**Computed band gap and density across crystals that contain nitrogen**

For 9 crystals that contain nitrogen, we calculated the band gap and density using vdW-DF as implemented in SIESTA 5.4.2, and the results are collected here.

| crystal | structure | band gap (eV) | density (g/cm³) |
|---|---|---|---|
| NbVN2 | Imm2 | 0.00 | 6.98 |
| NbWCN | R3m | 0.00 | 11.12 |
| NbVN2 | Fdd2 | 0.00 | 6.99 |
| NbVN2 | Pmm2 | 0.00 | 7.00 |
| Hf4NbN5 | I4/mmm | 0.00 | 12.21 |
| NbCrCN | R3m | 0.00 | 6.78 |
| WN | wurtzite | 0.00 | 13.43 |
| ScN | rock salt | 0.15 | 4.14 |
| AlN | P-6m2 | 2.04 | 2.60 |

The density ranges from 2.60 g/cm³ for AlN to 13.43 g/cm³ for WN. The band gap and the density broadly move in opposite directions: where the band gap is larger, the density is mostly lower.